# Data on maximum zone-centre phonon frequency without LO shift and elastic constant C33 for crystals of space group P-6m2

For 7 crystals of space group P-6m2, the maximum zone-centre phonon frequency without LO shift and elastic constant C33 were calculated with PET-OMat-S using UPET and are given below.

| crystal | max. phonon at Γ, no LO shift (cm⁻¹) | C33 (GPa) |
|---|---|---|
| VWB4 | 946.75 | 593 |
| TaWB4 | 895.62 | 570 |
| NbWB4 | 882.80 | 563 |
| LaCeAl2Sn2 | 307.01 | 61 |
| InNi4Sb | 247.29 | 262 |
| InPd4Bi | 171.71 | 192 |
| K3Na3Bi2 | 145.27 | 26 |

The highest elastic constant C33 belongs to VWB4 (593 GPa), the lowest to K3Na3Bi2 (26 GPa). A higher elastic constant C33 mostly goes with a higher maximum zone-centre phonon frequency without LO shift. InNi4Sb departs from this trend: its elastic constant C33 of 262 GPa exceeds the 61 GPa of LaCeAl2Sn2, yet its maximum zone-centre phonon frequency without LO shift of 247.29 cm⁻¹ is lower than the 307.01 cm⁻¹ of LaCeAl2Sn2. The 3 crystals that contain boron have a mean elastic constant C33 of 575 GPa, the others one of 135 GPa. Going down the group for the varied element, the elastic constant C33 changes direction along the way (VWB4 593 GPa, NbWB4 563 GPa, TaWB4 570 GPa).